### Films that contain ruthenium: calculated density of states near the Fermi level and work function

The density of states near the Fermi level and work function of 6 films that contain ruthenium were obtained from vdW-DF calculations performed with SIESTA 5.4.2 and are collected in the table. The calculations were based on structures relaxed in advance with PBEsol.

| crystal | crystal structure | film | DOS within 0.2 eV of the Fermi level (states/eV per atom) | work function (eV) |
|---|---|---|---|---|
| CoNiRu(010) | P2_1/m | 3.8 Å | 1.731 | 4.1 |
| CoRu(0001) | – | 8 Å, Co at the surface | 1.369 | 4.3 |
| FeRu(0001) | – | 8 Å, Fe at the surface | 1.348 | 4.2 |
| Ir3Ru2(001) | – | 10 Å, Ru at the surface | 1.190 | 4.8 |
| IrRu(0001) | – | 8 Å, Ir at the surface | 0.906 | 5.0 |
| RuOsB4(110) | Pmm2 | 4.9 Å | 0.393 | 5.3 |

Where the density of states near the Fermi level is higher, the work function is mostly smaller. CoRu(0001) goes against this: its density of states near the Fermi level is higher than that of FeRu(0001) (1.369 states/eV per atom against 1.348 states/eV per atom), yet its work function is larger (4.3 eV against 4.2 eV). Among the crystals listed, the density of states near the Fermi level is highest for CoNiRu(010), at 1.731 states/eV per atom, and lowest for RuOsB4(110), at 0.393 states/eV per atom.